We calculated the minimum direct gap, lattice parameter a and density of 7 crystals with the antifluorite structure with r2SCAN+D4 in VASP, and the results are listed below.

| crystal | minimum direct gap (eV) | a (Å) | density (g/cm³) |
|---|---|---|---|
| Rb2Se | 2.53 | 8.0268 | 3.21 |
| Na2S | 3.17 | 6.4741 | 1.91 |
| Rb2O | 2.51 | 6.7384 | 4.06 |
| Na2Se | 2.71 | 6.7616 | 2.68 |
| Li2Se | 4.24 | 5.9602 | 2.91 |
| K2O | 2.80 | 6.3512 | 2.44 |
| K2Se | 2.70 | 7.6595 | 2.32 |

Of all the crystals in the table, Rb2Se has the largest lattice parameter a at 8.0268 Å, while Li2Se has the smallest lattice parameter a at 5.9602 Å. On the whole, crystals with a larger minimum direct gap have a smaller lattice parameter a, though not every pair follows this. Not every crystal fits, though. K2Se has a larger minimum direct gap than Rb2O (2.70 eV against 2.51 eV), yet a larger lattice parameter a (7.6595 Å against 6.7384 Å). Li2Se 5.9602 Å, Na2Se 6.7616 Å, K2Se 7.6595 Å, Rb2Se 8.0268 Å: along this series, where one element moves down its group, the lattice parameter a rises at every step.